## Calculated electron affinity, mean nearest-neighbour distance and band gap of films with (001) faces that contain chlorine

Given below are electron affinity, mean nearest-neighbour distance and band gap of 12 films with (001) faces that contain chlorine, as calculated with r2SCAN using VASP.

```json
[
  {"crystal": "Na2AgCl3(001)", "crystal structure": "–", "film": "8 Å, Na at the surface", "electron affinity (eV)": 2.52, "mean nearest-neighbour distance (Å)": 2.717, "band gap (eV)": 2.554},
  {"crystal": "CsAgCl2(001)", "crystal structure": "Cmcm", "film": "8.3 Å", "electron affinity (eV)": 2.35, "mean nearest-neighbour distance (Å)": 2.791, "band gap (eV)": 3.291},
  {"crystal": "InCl(001)", "crystal structure": "Cmcm", "film": "13.4 Å", "electron affinity (eV)": 3.19, "mean nearest-neighbour distance (Å)": 2.807, "band gap (eV)": 1.973},
  {"crystal": "BaCl2(001)", "crystal structure": "Pnma", "film": "9.4 Å", "electron affinity (eV)": 1.19, "mean nearest-neighbour distance (Å)": 3.057, "band gap (eV)": 5.991},
  {"crystal": "CsClO4(001)", "crystal structure": "F-43m", "film": "16.2 Å", "electron affinity (eV)": 1.16, "mean nearest-neighbour distance (Å)": 1.757, "band gap (eV)": 6.265},
  {"crystal": "CaCl2(001)", "crystal structure": "Pnnm", "film": "8.2 Å", "electron affinity (eV)": 1.58, "mean nearest-neighbour distance (Å)": 2.646, "band gap (eV)": 5.889},
  {"crystal": "Rb2CuBr2Cl2(001)", "crystal structure": "Cmce", "film": "10.7 Å", "electron affinity (eV)": 5.52, "mean nearest-neighbour distance (Å)": 2.623, "band gap (eV)": 0.826},
  {"crystal": "TlCl(001)", "crystal structure": "rock salt", "film": "15.8 Å", "electron affinity (eV)": 2.67, "mean nearest-neighbour distance (Å)": 3.095, "band gap (eV)": 2.873},
  {"crystal": "AgCl(001)", "crystal structure": "rock salt", "film": "13.6 Å", "electron affinity (eV)": 4.14, "mean nearest-neighbour distance (Å)": 2.748, "band gap (eV)": 1.492},
  {"crystal": "CdCl2(001)", "crystal structure": "Pnnm", "film": "9.7 Å", "electron affinity (eV)": 4.60, "mean nearest-neighbour distance (Å)": 2.552, "band gap (eV)": 3.065},
  {"crystal": "NaCl(001)", "crystal structure": "rock salt", "film": "8.4 Å", "electron affinity (eV)": 1.09, "mean nearest-neighbour distance (Å)": 2.768, "band gap (eV)": 5.941},
  {"crystal": "CsCl(001)", "crystal structure": "rock salt", "film": "14.2 Å", "electron affinity (eV)": 0.71, "mean nearest-neighbour distance (Å)": 3.467, "band gap (eV)": 5.356}
]
```

A tendency is seen: as the band gap rises, the electron affinity mostly falls. Against this trend, the electron affinity of BaCl2(001) (1.19 eV) is larger than that of CsCl(001) (0.71 eV), even though the band gap of BaCl2(001) (5.991 eV) is larger than that of CsCl(001) (5.356 eV).

Of all entries, CsClO4(001) has the largest band gap (6.265 eV) and Rb2CuBr2Cl2(001) the smallest (0.826 eV). Averaged over the 3 crystals that contain silver, the band gap is 2.446 eV. Over the remaining crystals it is 4.242 eV.